Films that contain aluminium: mean nearest-neighbour distance and surface energy

The following values of mean nearest-neighbour distance and surface energy were calculated for 9 films that contain aluminium with SevenNet-0, using SevenNet 0.13.0.

```
crystal	crystal structure	film	mean nearest-neighbour distance (Å)	surface energy (J/m²)
AlB2N3(100)	I-4m2	8.1 Å	1.59	1.563
AlN(10-10)	wurtzite	21.4 Å	1.87	2.082
AlWN2(11-20)	P3m1	4.5 Å	1.90	1.138
YScAlN3(11-20)	P3m1	4.8 Å	2.06	2.071
Sc3Al2N5(110)	I4/mmm	8.7 Å	2.07	0.850
Al2AsP(010)	Cm	6.0 Å	2.36	0.711
Al4GaAs5(100)	Imm2	8.0 Å	2.44	0.575
Al2NiCu(110)	P4/mmm	8.3 Å	2.46	0.974
ScAl2GaP4(110)	P4/mmm	10.3 Å	2.48	0.451
```

At 2.082 J/m², the surface energy of AlN(10-10) is the highest in the set. That of ScAl2GaP4(110), 0.451 J/m², is the lowest. In most cases, a larger mean nearest-neighbour distance goes with a lower surface energy. The tendency does not hold for Al2NiCu(110) and Al2AsP(010). The mean nearest-neighbour distance of Al2NiCu(110) is larger, 2.46 Å against 2.36 Å, but its surface energy, 0.974 J/m², is higher than that of Al2AsP(010), 0.711 J/m². Crystals that contain nitrogen, 5 in number, average a surface energy of 1.541 J/m². The rest average 0.678 J/m². YScAlN3(11-20) and Sc3Al2N5(110) have nearly the same mean nearest-neighbour distance (2.06 Å and 2.07 Å), but their surface energy differs clearly: 2.071 J/m² against 0.850 J/m².